Calculated values of volume per atom, density, maximum zone-centre phonon frequency without LO shift and product of resistivity and mean free path for crystals of two elements

Using VASP with vdW-DF-cx, I obtained the volume per atom, density, maximum zone-centre phonon frequency without LO shift and product of resistivity and mean free path of 7 crystals of two elements, listed in the table below.

```
crystal  structure  volume per atom (Å³)  density (g/cm³)  max. phonon at Γ, no LO shift (cm⁻¹)  resistivity × mean free path (×10⁻¹⁶ Ω m²)
GaRu     CsCl type                13.421             10.6                                   222                                        5.70
RuSi     CsCl type                12.440              8.6                                   235                                       17.63
NbMo     CsCl type                16.477              9.5                                   260                                        6.28
AlNi     CsCl type                11.822              6.0                                   300                                        7.27
AlRu     CsCl type                13.265              8.0                                   321                                        5.61
AlCo     CsCl type                11.324              6.3                                   338                                       17.16
HfB2        P6/mmm                 9.839             11.3                                   818                                       22.12
```

The product of resistivity and mean free path ranges from 5.61 ×10⁻¹⁶ Ω m² for AlRu to 22.12 ×10⁻¹⁶ Ω m² for HfB2. As a rule, though with some exceptions, I find a smaller product of resistivity and mean free path for crystals whose volume per atom is larger. This does not hold for NbMo and AlRu. Although the volume per atom of NbMo is larger (16.477 Å³ compared with 13.265 Å³), its product of resistivity and mean free path of 6.28 ×10⁻¹⁶ Ω m² is larger than the 5.61 ×10⁻¹⁶ Ω m² of AlRu.